For 9 crystals that contain germanium, the minimum direct gaps listed here were obtained from calculations with optB88-vdW, carried out in CP2K. Before these calculations, the structures were relaxed with a different method, PBE. The values of mean atomic mass are taken from the formula of each crystal and were not calculated.

| crystal | structure | mean atomic mass (u) | minimum direct gap (eV) |
|---|---|---|---|
| Ge3N4 | P31c | 39.1 | 2.102 |
| Ge5SnN8 | I-4 | 42.4 | 1.193 |
| In2Ge2O7 | C2/m | 44.3 | 1.720 |
| SiGe3O8 | C2/m | 31.2 | 1.793 |
| Si2Ge | Cm | 42.9 | 0.484 |
| HfGe5N8 | I-4 | 46.7 | 1.158 |
| GeSn2Te3 | P-3m1 | 115.5 | 0.216 |
| Zr2HfGeO8 | P-4m2 | 46.8 | 1.010 |
| TiGe2O6 | C2 | 32.1 | 4.037 |

The values of minimum direct gap lie between 0.216 eV, found for GeSn2Te3, and 4.037 eV, found for TiGe2O6. The mean atomic mass generally decreases as the minimum direct gap increases. Where the minimum direct gap is larger, the mean atomic mass is for the most part lower.

Compare HfGe5N8 and Si2Ge: the minimum direct gap is larger for HfGe5N8 (1.158 eV against 0.484 eV), whereas the mean atomic mass of HfGe5N8 is higher (46.7 u against 42.9 u). This does not follow the tendency. A mean minimum direct gap of 2.140 eV is found for the 4 crystals that contain oxygen, and one of 1.031 eV for all other crystals in the table.